Nickel-doped crystals, calculated change in volume per atom and distance to the site's neighbours

Calculated values of change in volume per atom and distance to the site's neighbours for 17 nickel-doped crystals follow. Method: MACE-MPA-0. Program: MACE.

```
crystal      crystal structure                      defect  change in volume (%)  mean distance to neighbours (Å)
LiSiBO4                    I-4  Ni-doped, cell of 35 atoms                  5.31                           1.8259
Zr2HfCrN4                  R3m  Ni-doped, cell of 32 atoms                  1.15                           2.2672
Al6CoRh2Ru3               Cmmm  Ni-doped, cell of 48 atoms                  0.15                           2.6172
TiTaSi4                   C2/m  Ni-doped, cell of 36 atoms                 -0.16                           2.5786
Fe6PdPt                 P4/mmm  Ni-doped, cell of 32 atoms                 -0.17                           2.6229
MgZn2O3                     Cm  Ni-doped, cell of 36 atoms                 -0.25                           1.9947
Ti3Ir                    Pm-3n  Ni-doped, cell of 32 atoms                 -0.29                           2.7685
Rh3Se8                     R-3  Ni-doped, cell of 33 atoms                 -0.51                           2.4902
Rh                         fcc  Ni-doped, cell of 27 atoms                 -0.58                           2.6956
Ba2HfTiO6                Fm-3m  Ni-doped, cell of 40 atoms                 -0.69                           2.1518
Al4Cu                   I4/mmm  Ni-doped, cell of 25 atoms                 -0.79                           2.6564
Ge                    P6_3/mmc  Ni-doped, cell of 32 atoms                 -0.85                           2.3134
PdIrGe                  P4/nmm  Ni-doped, cell of 24 atoms                 -1.01                           2.3611
Cu4Pd                     C2/m  Ni-doped, cell of 30 atoms                 -1.22                           2.5712
BaFeF4                  Cmc2_1  Ni-doped, cell of 24 atoms                 -1.37                           2.0479
Al3GaB2P6                   Cm  Ni-doped, cell of 36 atoms                 -2.03                           2.1819
Bi                        R-3m  Ni-doped, cell of 32 atoms                 -3.62                           2.7634
```

The distance to the site's neighbours shows no clear dependence on the change in volume per atom in these data. Mean distance to the site's neighbours: 1.9908 Å for the 3 crystals that contain oxygen, 2.4954 Å for the rest.